**Survey of crystals that contain phosphorus: shear modulus and transverse speed of sound**

This table gives calculated shear modulus and transverse speed of sound for 6 crystals that contain phosphorus. The method is r2SCAN+D4, and the program is VASP 6.6.1.

```json
[
  {"crystal": "AlB2AsP2 (I-4m2)", "shear modulus (GPa)": 98, "transverse speed of sound (km/s)": 5.336},
  {"crystal": "GaP (zinc blende)", "shear modulus (GPa)": 59, "transverse speed of sound (km/s)": 3.747},
  {"crystal": "AlP (zinc blende)", "shear modulus (GPa)": 52, "transverse speed of sound (km/s)": 4.688},
  {"crystal": "AlGaIn2As2P2 (Pmm2)", "shear modulus (GPa)": 39, "transverse speed of sound (km/s)": 2.889},
  {"crystal": "In2AsP (R-3m)", "shear modulus (GPa)": 36, "transverse speed of sound (km/s)": 2.361},
  {"crystal": "InP (zinc blende)", "shear modulus (GPa)": 35, "transverse speed of sound (km/s)": 2.711}
]
```

As a rule, though not without exceptions, a higher transverse speed of sound goes with a higher shear modulus in this table. The tendency does not hold for AlP and GaP. The transverse speed of sound of AlP is higher (4.688 km/s against 3.747 km/s), but its shear modulus is lower (52 GPa against 59 GPa). AlB2AsP2 has the highest transverse speed of sound in the table, 5.336 km/s, and In2AsP has the lowest, at 2.361 km/s. The series AlP 4.688 km/s, GaP 3.747 km/s, InP 2.711 km/s replaces one element by the next one down its group. The transverse speed of sound decreases at every step.